# Films that contain zinc, calculated electron affinity, ionisation energy and band gap

The table below lists the electron affinity, ionisation energy and band gap of 9 films that contain zinc, as calculated with PBEsol in GPAW 26.7.0. The geometries were taken from an earlier relaxation with r2SCAN.

| crystal | crystal structure | film | electron affinity (eV) | ionisation energy (eV) | band gap (eV) |
|---|---|---|---|---|---|
| Zn2BeS3(11-20) | P3m1 | 5.5 Å | 3.639 | 6.3 | 2.61 |
| MgZnO2(11-20) | P3m1 | 9.8 Å | 3.707 | 5.7 | 2.02 |
| ZnTe(110) | zinc blende | 13.1 Å | 3.541 | 5.2 | 1.65 |
| ZnHgS2(10-10) | P6_3mc | 3.4 Å | 4.084 | 5.5 | 1.41 |
| ZnHgSeS(11-20) | R3m | 8.1 Å | 4.483 | 5.7 | 1.22 |
| ZnCdO2(11-20) | P3m1 | 5.1 Å | 4.722 | 5.8 | 1.08 |
| ZnIn2Se4(101) | I-42m | 15.3 Å | 4.747 | 5.6 | 0.90 |
| ZnHgTeSe(11-20) | P3m1 | 12.9 Å | 4.595 | 5.3 | 0.69 |
| ZnHg2Te3(010) | Imm2 | 13.8 Å | 4.381 | 5.0 | 0.61 |

The band gap ranges from 0.61 eV for ZnHg2Te3(010) to 2.61 eV for Zn2BeS3(11-20). For most entries, a larger band gap is accompanied by a smaller electron affinity. This does not hold for ZnCdO2(11-20) and ZnHg2Te3(010). The band gap of ZnCdO2(11-20) is larger (1.08 eV against 0.61 eV), but its electron affinity is larger (4.722 eV against 4.381 eV). Averaged over the 4 crystals that contain mercury, the band gap is 0.98 eV, and averaged over the others, 1.65 eV.